The table lists the elastic constant C13, longitudinal speed of sound and elastic constant C44 of 16 crystals that contain selenium. All values were calculated with SevenNet-l3i5 in SevenNet 0.13.0.

| crystal | C13 (GPa) | longitudinal speed of sound (km/s) | C44 (GPa) |
|---|---|---|---|
| In2BiSe4 (P4/nnc) | 8 | 2.3 | 8 |
| CdHg4Te4Se (I-4) | 31 | 2.7 | 18 |
| Ba2CuSe3 (P-6) | 16 | 2.7 | 1 |
| Hg6Se5S (R3) | 31 | 2.8 | 11 |
| Hg7SeS6 (R3m) | 36 | 3.0 | 12 |
| Ba2CoNiSe4 (P4mm) | 24 | 3.4 | 9 |
| Cd6Se5S (R3) | 33 | 3.5 | 12 |
| ZrSnSe3 (R3m) | 36 | 3.6 | 7 |
| AlGaIn2Se6 (R3) | 40 | 3.7 | 7 |
| TiCdCu2Se4 (I-42m) | 49 | 3.8 | 19 |
| Zn2TeSe (P3m1) | 29 | 3.8 | 18 |
| MgCd3Se3S (R3m) | 32 | 3.8 | 14 |
| Zn2TeSe (P-4m2) | 44 | 3.9 | 30 |
| Zn3Cd2Se2S3 (R3m) | 39 | 4.2 | 15 |
| Zn7Se5S2 (R3m) | 40 | 4.4 | 20 |
| LaTaSe2O2 (R-3m) | 90 | 4.6 | 41 |

In the table, the elastic constant C13 ranges from 8 GPa for In2BiSe4 to 90 GPa for LaTaSe2O2. So LaTaSe2O2 has the highest elastic constant C13 and In2BiSe4 the lowest elastic constant C13. Crystals with a higher elastic constant C13 mostly have a higher longitudinal speed of sound as well. This is a trend, not a strict rule. An exception is Hg7SeS6. Its elastic constant C13 is higher than that of Zn2TeSe (P3m1), at 36 GPa against 29 GPa. Its longitudinal speed of sound is lower, though, at 3.0 km/s against 3.8 km/s. We cannot tell from these calculations whether every crystal here can be made. Some are only on paper.